For 14 films with (110) faces, the electron affinity, minimum direct gap and ionisation energy were calculated with PBE0@PBE using GPAW. The results are collected in the following table. All calculations start from geometries relaxed with PBE.

```
crystal        crystal structure              film  electron affinity (eV)  minimum direct gap (eV)  ionisation energy (eV)
Pb5TeS4(110)                C2/m             8.2 Å                    3.01                      2.4                   5.425
CdS(110)             zinc blende            10.5 Å                    3.90                      3.1                   7.002
GaP(110)             zinc blende            15.6 Å                    3.60                      3.1                   6.083
GaN(110)             zinc blende             8.0 Å                    3.72                      3.3                   6.980
C(110)                   diamond  12.6 Å, H-capped                    0.52                      3.4                   3.920
ZnO(110)             zinc blende             9.8 Å                    4.45                      3.4                   7.887
TlI(110)               rock salt             7.6 Å                    2.80                      3.5                   6.096
SiGe(110)            zinc blende   4.0 Å, H-capped                    2.21                      3.6                   5.817
CsKSnCl6(110)              F-43m            11.1 Å                    3.91                      4.8                   8.668
AlN(110)             zinc blende             9.3 Å                    2.45                      4.8                   7.017
Mg2SO(110)                P4/mmm            14.6 Å                    2.04                      5.2                   7.235
BN(110)              zinc blende             7.7 Å                    3.29                      5.3                   7.887
NbBO4(110)              I4_1/amd             6.7 Å                    4.06                      5.5                   9.462
SiGeO4(110)               C222_1            15.2 Å                    3.45                      6.7                  10.043
```

On the whole, the ionisation energy is higher where the minimum direct gap is larger, though the tendency is not strict. The tendency does not hold for SiGe(110) and CdS(110). Although the minimum direct gap of SiGe(110) is larger (3.6 eV, compared with 3.1 eV), its ionisation energy of 5.817 eV is lower than the 7.002 eV of CdS(110). The largest minimum direct gap in the table belongs to SiGeO4(110), at 6.7 eV. The smallest belongs to Pb5TeS4(110), at 2.4 eV.